Calculated ionisation energy and minimum direct gap of films that contain oxygen

This page collects calculated ionisation energy and minimum direct gap for 8 films that contain oxygen. The calculations were carried out in VASP at the HSE06 level. The calculations were done on structures that had previously been relaxed with PBEsol.

```
crystal        crystal structure                     film  ionisation energy (eV)  minimum direct gap (eV)
Al2O3(100)                  C2/m                   11.5 Å                     8.2                      6.2
ZrTiO4(100)                I-4m2                    3.9 Å                     8.2                      5.6
HfTiO4(100)                    –    8 Å, O at the surface                     7.9                      5.0
AlInO3(010)                   Cc                   12.1 Å                     7.7                      3.7
TiGeO4(001)               P2_1/c                    7.4 Å                     7.8                      3.6
CdGeSnO4(010)                  –  10 Å, Ge at the surface                     6.7                      3.3
HfO2(010)                 P2_1/c                    7.8 Å                     4.7                      3.0
CdO(110)             zinc blende                    3.6 Å                     6.5                      2.2
```

Among the listed crystals, the minimum direct gap is largest for Al2O3(100), at 6.2 eV, and smallest for CdO(110), at 2.2 eV. When the crystals are compared by ionisation energy, those with the higher values are mostly found to have a larger minimum direct gap too. This does not hold for every pair. TiGeO4(001) has a higher ionisation energy than AlInO3(010) (7.8 eV against 7.7 eV), but a smaller minimum direct gap (3.6 eV against 3.7 eV).